The table below lists the bulk modulus, density and volume per atom of 6 crystals of space group Pm-3m, calculated with TPSS in VASP 6.6.1. The mean atomic mass needs no calculation, since it follows from the formula alone.

| crystal | bulk modulus (GPa) | mean atomic mass (u) | density (g/cm³) | volume per atom (Å³) |
|---|---|---|---|---|
| V4CN3 | 327.24 | 32.2 | 6.11 | 8.8 |
| Ca3SnO | 56.33 | 51.0 | 3.75 | 22.6 |
| Ca3TeC | 44.03 | 52.0 | 3.39 | 25.5 |
| Ge | 87.30 | 72.6 | 6.57 | 18.4 |
| Sb | 58.76 | 121.8 | 6.83 | 29.6 |
| Bi | 49.96 | 209.0 | 10.07 | 34.5 |

As the bulk modulus becomes higher, the volume per atom mostly becomes smaller, with some exceptions. The trend does not hold everywhere. Compare Sb and Ca3SnO, with a bulk modulus of 58.76 GPa and 56.33 GPa respectively. Although Sb has the higher bulk modulus, its volume per atom of 29.6 Å³ is larger than the 22.6 Å³ found for Ca3SnO. V4CN3 has the highest bulk modulus in the table, at 327.24 GPa, whereas the lowest bulk modulus belongs to Ca3TeC, at 44.03 GPa.